Using MACE-MPA-0 within MACE 0.3.16, we calculated the Young's modulus, bulk modulus, transverse speed of sound and longitudinal speed of sound of 14 crystals that contain lithium. The results are collected in the table.

```
crystal	structure	Young's modulus (GPa)	bulk modulus (GPa)	transverse speed of sound (km/s)	longitudinal speed of sound (km/s)
Li2ZnO2	P2_1/c	85	71.0	3.1	5.85
LiPt	CsCl type	126	105.2	1.9	3.61
Li8SnPbO8	Amm2	103	73.4	3.1	5.53
NaLiZrMoO6	R3	128	94.6	3.4	6.12
LiTa2AgO6	R-3	207	146.1	3.2	5.63
Li2O	antifluorite	141	84.2	5.4	9.07
Li2NbBiO6	R-3	172	118.7	3.4	6.04
LiMg2InS4	I-42m	53	47.1	2.8	5.27
Li2MnCl4	I4/mmm	53	34.7	2.9	5.04
Li2In2SiGe3O12	P1	115	90.4	3.1	5.73
Li4Zn4As3P	P-43m	90	63.2	2.9	5.04
Na3Li5Se4	P-43m	37	28.7	2.3	4.24
LiAlSn2O6	R3	193	142.8	3.7	6.61
Li3Al2GaO6	P31m	122	93.5	3.9	7.07
```

The highest Young's modulus in the table, 207 GPa, belongs to LiTa2AgO6, and the lowest, 37 GPa, to Na3Li5Se4. In general, the Young's modulus is higher where the bulk modulus is higher, although the relation is not strict.

One departure from the trend concerns LiPt and Li2O: the bulk modulus of LiPt is higher (105.2 GPa versus 84.2 GPa), yet its Young's modulus (126 GPa) is lower than that of Li2O (141 GPa). Crystals that contain oxygen, 9 in number, show a mean Young's modulus of 141 GPa, whereas the others show a mean of 72 GPa.